Band gap and electron affinity of films with (11-20) faces

Listed below are 9 films with (11-20) faces with their band gap and electron affinity, all calculated in SIESTA 5.4.2 with vdW-DF2. Structural relaxation preceded these calculations and used PBEsol.

```
crystal	crystal structure	film	band gap (eV)	electron affinity (eV)
Mn2SeS(11-20)	P3m1	4.0 Å	0.19	4.8
Al3SbAs2(11-20)	P3m1	6.2 Å	0.30	4.8
Sc3C2F(11-20)	P-3m1	8.3 Å	0.44	2.6
CsNiCl3(11-20)	P6_3/mmc	14.2 Å	0.75	4.7
GaInSbAs(11-20)	R3m	8.6 Å	0.79	4.0
AlGaInN3(11-20)	P3m1	6.5 Å	1.16	4.5
ZnCd2HgO4(11-20)	P3m1	3.5 Å	1.27	4.2
Al2Ga2InP5(11-20)	R3m	3.9 Å	2.08	3.7
CsKBr2(11-20)	P-3m1	9.4 Å	4.00	1.7
```

Where the band gap is larger, the electron affinity is usually smaller. One exception is AlGaInN3(11-20). It has a larger band gap than Sc3C2F(11-20), 1.16 eV against 0.44 eV, but a larger electron affinity, 4.5 eV against 2.6 eV.